# Computed values for crystals of space group P6/mmm: formation energy, mean nearest-neighbour distance and density

For 14 crystals of space group P6/mmm, the formation energy, mean nearest-neighbour distance and density were calculated with PET-OMat-S using UPET. The values are given below. The mean atomic mass is listed for reference. It was not computed. It is fixed by the formula.

| crystal | formation energy (eV/atom) | mean nearest-neighbour distance (Å) | density (g/cm³) | mean atomic mass (u) |
|---|---|---|---|---|
| Mg2Bi | 0.065 | 3.1230 | 5.4 | 85.86 |
| BaAu5 | −0.463 | 2.9313 | 13.5 | 187.03 |
| YGe2 | −0.499 | 2.7778 | 5.9 | 78.06 |
| LaPd5 | −0.582 | 2.7749 | 9.9 | 111.83 |
| FeSn | 0.000 | 2.6728 | 8.0 | 87.28 |
| LaSi2 | −0.649 | 2.6683 | 5.0 | 65.03 |
| LuMn6Ge2Sn4 | −0.242 | 2.6424 | 8.7 | 86.52 |
| LuCo3Ag2 | 0.089 | 2.6130 | 9.8 | 94.58 |
| HfMn6Ge6 | −0.308 | 2.5380 | 8.5 | 72.61 |
| Pd6MoSi6 | −0.259 | 2.4985 | 7.6 | 69.46 |
| MoP2 | 0.443 | 2.4973 | 6.3 | 52.63 |
| FeGe | −0.136 | 2.4785 | 7.4 | 64.24 |
| FeSi | −0.310 | 2.3933 | 5.3 | 41.97 |
| ZrCo3B2 | −0.578 | 2.1880 | 7.8 | 48.27 |

In this table, knowing the formation energy of a crystal tells you little about its mean nearest-neighbour distance. The two are not clearly linked. Take LaPd5 and ZrCo3B2. By formation energy they are almost twins, at −0.582 eV/atom and −0.578 eV/atom. By mean nearest-neighbour distance they differ clearly, at 2.7749 Å and 2.1880 Å. In the series FeSi −0.310 eV/atom, FeGe −0.136 eV/atom, FeSn 0.000 eV/atom, one element moves down its group. With each step the formation energy gets larger.